**Calculated distance to the site's neighbours and change in volume per atom for point defects in crystals that contain zirconium**

In this section we compare 8 point defects in crystals that contain zirconium. With PET-OMat-S+D3(BJ) in UPET 0.3.1, we calculate their distance to the site's neighbours and change in volume per atom, which the table lists.

```json
[
  {"crystal": "ZrHfS4", "crystal structure": "P-3m1", "defect": "Se-doped, cell of 24 atoms", "mean distance to neighbours (Å)": 2.664, "change in volume (%)": 1.0},
  {"crystal": "ZrO2", "crystal structure": "Ccce", "defect": "6.25% N, −3.6% biaxial strain in the (110) plane", "mean distance to neighbours (Å)": 2.423, "change in volume (%)": 0.6},
  {"crystal": "ZrTiS4", "crystal structure": "P-3m1", "defect": "Ga-doped, cell of 24 atoms", "mean distance to neighbours (Å)": 2.474, "change in volume (%)": 0.5},
  {"crystal": "ZrNCl", "crystal structure": "R-3m", "defect": "S-doped, cell of 24 atoms", "mean distance to neighbours (Å)": 2.826, "change in volume (%)": 0.1},
  {"crystal": "ZrHfO4", "crystal structure": "C2/m", "defect": "16.7% Sb", "mean distance to neighbours (Å)": 2.042, "change in volume (%)": -0.3},
  {"crystal": "ZrHf2Se4S2", "crystal structure": "P3m1", "defect": "As-doped, cell of 36 atoms", "mean distance to neighbours (Å)": 2.654, "change in volume (%)": -0.4},
  {"crystal": "ZrSeS", "crystal structure": "P3m1", "defect": "Cl-doped, cell of 27 atoms", "mean distance to neighbours (Å)": 2.699, "change in volume (%)": -0.9},
  {"crystal": "ZrSnSe2S2", "crystal structure": "P3m1", "defect": "Nb-doped, cell of 24 atoms", "mean distance to neighbours (Å)": 2.560, "change in volume (%)": -1.1}
]
```

At 1.0 %, the change in volume per atom of Se-doped ZrHfS4 is the largest change in volume per atom in the table. The smallest change in volume per atom belongs to Nb-doped ZrSnSe2S2, with −1.1 %. Sorting the crystals by distance to the site's neighbours does not bring the change in volume per atom into any clear order. The mean change in volume per atom is −0.8 % for the 3 crystals that contain selenium, compared with 0.4 % for the rest of the table.